### Calculated minimum direct gaps of crystals that contain sulfur

For 7 crystals that contain sulfur I have computed the minimum direct gaps with MGGAC, using VASP 6.6.1. The results are collected in the table below. I did not relax the structures with the method used for the properties but beforehand, with HSE06+D3. Note that only the mean atomic mass is not calculated here: it is determined by the formula.

| crystal | structure | minimum direct gap (eV) | mean atomic mass (u) |
|---|---|---|---|
| GaS | P6_3/mmc | 3.10 | 51 |
| InS | P6_3/mmc | 1.97 | 73 |
| AlS | P6_3/mmc | 3.16 | 30 |
| SF6 | Im-3m | 8.13 | 21 |
| TiS3 | P2_1/m | 0.70 | 36 |
| CS2 | Pbcn | 3.78 | 25 |
| CS2 | Pnma | 3.99 | 25 |

- No crystal in the table exceeds SF6 in minimum direct gap (8.13 eV), and none falls below TiS3 (0.70 eV).
- Looking down the table, I see that the crystals with a higher mean atomic mass mostly show a smaller minimum direct gap.
- A counterexample: GaS (mean atomic mass 51 u, minimum direct gap 3.10 eV) and TiS3 (mean atomic mass 36 u, minimum direct gap 0.70 eV). The mean atomic mass of GaS is higher, yet its minimum direct gap is larger.